We use VASP to calculate, with PBE, the change in volume per atom and distance to the site's neighbours of 13 lanthanum-doped crystals that contain oxygen. The table collects the results.

\begin{tabular}{lrrrr}
\hline
crystal & crystal structure & defect & change in volume (\%) & mean distance to neighbours (Å) \\
\hline
MgZnO2 & P3m1 & La-doped, −1\% biaxial strain in the (0001) plane, cell of 36 atoms & 2.674 & 2.26 \\
ZnCdO2 & P3m1 & La-doped, cell of 36 atoms & 1.952 & 2.27 \\
BiFeO3 & R3c & La-doped, cell of 30 atoms & 7.528 & 2.38 \\
LuY3O6 & R3 & La-doped, cell of 30 atoms & 1.383 & 2.45 \\
Y3ScO6 & R3 & La-doped, cell of 30 atoms & 1.222 & 2.45 \\
CeO2 & fluorite & La-doped, cell of 24 atoms & 1.849 & 2.47 \\
HfTiPb2O6 & Pmm2 & La-doped, cell of 40 atoms & 8.970 & 2.47 \\
BaO & rock salt & La-doped, cell of 32 atoms & -1.706 & 2.53 \\
Sr2ZrHfO6 & I4/m & La-doped, cell of 40 atoms & -0.007 & 2.66 \\
Sr2ZrSnO6 & I4/m & La-doped, cell of 30 atoms & 1.622 & 2.70 \\
BaTiO3 & R3m & La-doped, −1.6\% biaxial strain in the (0001) plane, cell of 35 atoms & -1.960 & 2.76 \\
Sr3Ti2NbO9 & P4/mmm & La-doped, cell of 30 atoms & 0.025 & 2.78 \\
Sr3HfTi2O9 & P4/mmm & La-doped, cell of 30 atoms & 0.197 & 2.78 \\
\hline
\end{tabular}

The change in volume per atom ranges from -1.960 % for La-doped BaTiO3 to 8.970 % for La-doped HfTiPb2O6. Where the distance to the site's neighbours is larger, the change in volume per atom tends to be smaller.

Compare La-doped HfTiPb2O6 and La-doped ZnCdO2. The distance to the site's neighbours of La-doped HfTiPb2O6 is larger, 2.47 Å against 2.27 Å, but its change in volume per atom is larger: 8.970 % against 1.952 %. With a distance to the site's neighbours of 2.45 Å for La-doped LuY3O6 and 2.47 Å for La-doped HfTiPb2O6, the two are close. Their change in volume per atom is not: 1.383 % and 8.970 %.